# Table of ionisation energy, minimum direct gap and electron affinity for sheets that contain selenium

This table covers ionisation energy, minimum direct gap and electron affinity for 9 sheets that contain selenium. The numbers come from calculations. They were run in VASP with rev-vdW-DF2. The crystal structures were relaxed beforehand with PBE+D3(BJ).

\begin{tabular}{lrrrr}
\hline
crystal & form & ionisation energy (eV) & minimum direct gap (eV) & electron affinity (eV) \\
\hline
GaSe & single layer & 6.0 & 2.07 & 4.09 \\
ReSeS & 2 layers & 5.4 & 1.31 & 4.17 \\
WMoSe4 & 5 layers & 5.1 & 1.13 & 4.25 \\
MoSe2 & 4 layers & 5.2 & 1.49 & 4.33 \\
Bi2Te2Se & 2 layers & 5.3 & 0.54 & 4.79 \\
HfSe2 & 2 layers & 5.6 & 1.37 & 5.23 \\
ZrHf2Se6 & 2 layers & 5.6 & 0.46 & 5.31 \\
ZrHf3Se7S & 2 layers & 5.7 & 0.40 & 5.31 \\
Zr2HfSe6 & 2 layers & 5.7 & 1.11 & 5.37 \\
\hline
\end{tabular}

Compare the minimum direct gap with the electron affinity. Crystals with a larger minimum direct gap mostly have a smaller electron affinity. This is a tendency, not a rule. An exception is MoSe2 compared with ReSeS. Its minimum direct gap is larger: 1.49 eV versus 1.31 eV. Its electron affinity is larger: 4.33 eV versus 4.17 eV. The same kind of exception appears with HfSe2 and WMoSe4. HfSe2 has the larger minimum direct gap of the two. It has 1.37 eV, and WMoSe4 has 1.13 eV. The electron affinity of HfSe2 is nonetheless larger. HfSe2 has 5.23 eV, and WMoSe4 has 4.25 eV. Among these crystals, GaSe has the largest minimum direct gap. ZrHf3Se7S has the smallest one. Split the table into two groups. The 3 crystals that contain zirconium have a mean minimum direct gap of 0.66 eV. The rest average 1.32 eV.